What follows are calculated band gap and net spin moment per atom for 6 sheets that contain tellurium. I did the calculations in VASP 6.6.1 at the r2SCAN+rVV10 level. The atomic positions and cells were taken from a prior PBE+D3(BJ) relaxation.

| crystal | form | band gap (eV) | net moment per atom (μB) |
|---|---|---|---|
| VTe2 | single layer | 0.000 | 0.5 |
| CeTe3 | single layer | 0.000 | 0.2 |
| CrGeTe3 | single layer | 0.502 | 0.6 |
| MnBi2Te4 | parallel, Te over Bi | 0.715 | 0.7 |
| MnBiSbTe4 | single layer | 0.772 | 0.7 |
| MnBi2Te2Se2 | 2 layers | 1.122 | 0.7 |

For the 3 crystals that contain manganese I get a mean net spin moment per atom of 0.7 μB, against 0.4 μB for all the others. Where the net spin moment per atom is larger, the band gap is mostly larger as well.